For 6 crystals of space group Fmm2, we calculated volume per atom and density with SevenNet-l3i5 in SevenNet. The results are in the table. Unlike the other columns, the mean atomic mass follows directly from the formula.

| crystal | volume per atom (Å³) | density (g/cm³) | mean atomic mass (u) |
|---|---|---|---|
| TiSi3O8 | 19.65 | 1.83 | 22 |
| ZrSi3O8 | 21.01 | 2.00 | 25 |
| Na4Mg2SeS3 | 26.05 | 2.01 | 32 |
| HfSi3O8 | 20.71 | 2.61 | 33 |
| Al2Ga2PN3 | 13.01 | 4.25 | 33 |
| FeCo3B2 | 8.75 | 8.04 | 42 |

FeCo3B2 has the highest density, at 8.04 g/cm³. TiSi3O8 has the lowest density, at 1.83 g/cm³. In most cases, the crystal with the higher density also has the higher mean atomic mass. The mean density is 2.15 g/cm³ for the 3 crystals that contain oxygen and 4.77 g/cm³ for the rest. Going down the group gives a steady rise in density: TiSi3O8 1.83 g/cm³, ZrSi3O8 2.00 g/cm³, HfSi3O8 2.61 g/cm³.